# Computed lattice parameter a and isotopically pure lattice thermal conductivity at 300 K, crystals with the wurtzite structure

I ran PBEsol calculations in GPAW 26.7.0 for 6 crystals with the wurtzite structure and collected their lattice parameter a and isotopically pure lattice thermal conductivity at 300 K in the table below.

| crystal | a (Å) | lattice thermal conductivity at 300 K, single isotopes (W/(m K)) |
|---|---|---|
| ZnSe | 3.97 | 17 |
| MgSe | 4.22 | 18 |
| ZnTe | 4.27 | 19 |
| ZnS | 3.78 | 48 |
| ZnO | 3.23 | 55 |
| SiC | 3.08 | 554 |

As a rule in this table, a larger lattice parameter a goes together with a lower isotopically pure lattice thermal conductivity at 300 K. ZnTe and ZnSe go against this. ZnTe has the larger lattice parameter a of the two, 4.27 Å compared with 3.97 Å, but its isotopically pure lattice thermal conductivity at 300 K, 19 W/(m K), is higher than the 17 W/(m K) of ZnSe. Of all entries, ZnTe comes out with the largest lattice parameter a (4.27 Å). The smallest lattice parameter a is that of SiC, at 3.08 Å. Down one group, with everything else fixed, the lattice parameter a goes up step by step: ZnO 3.23 Å, ZnS 3.78 Å, ZnSe 3.97 Å, ZnTe 4.27 Å.